Crystals with the spinel structure: lattice parameter a and static permittivity

For 9 crystals with the spinel structure, the lattice parameter a and static permittivity were calculated with PBEsol, using VASP. The values are given in the table below.

```json
[
  {"crystal": "Sc2CdO4", "a (Å)": 8.9796, "static relative permittivity": 16},
  {"crystal": "MgSc2S4", "a (Å)": 10.5839, "static relative permittivity": 16},
  {"crystal": "MgSc2O4", "a (Å)": 8.7301, "static relative permittivity": 15},
  {"crystal": "Zn2GeO4", "a (Å)": 8.3451, "static relative permittivity": 12},
  {"crystal": "Si2GeN4", "a (Å)": 7.8957, "static relative permittivity": 12},
  {"crystal": "MgIn2S4", "a (Å)": 10.7573, "static relative permittivity": 12},
  {"crystal": "Ga2CdO4", "a (Å)": 8.6368, "static relative permittivity": 12},
  {"crystal": "Na2MoO4", "a (Å)": 9.0895, "static relative permittivity": 6},
  {"crystal": "Na2WO4", "a (Å)": 9.1224, "static relative permittivity": 6}
]
```

MgIn2S4 is found to have the largest lattice parameter a in the table (10.7573 Å), while Si2GeN4 has the smallest (7.8957 Å). In this set of crystals, the lattice parameter a shows no clear dependence on the static permittivity. A mean lattice parameter a of 10.0238 Å is found for the 3 crystals that contain magnesium, compared with 8.6782 Å for the rest.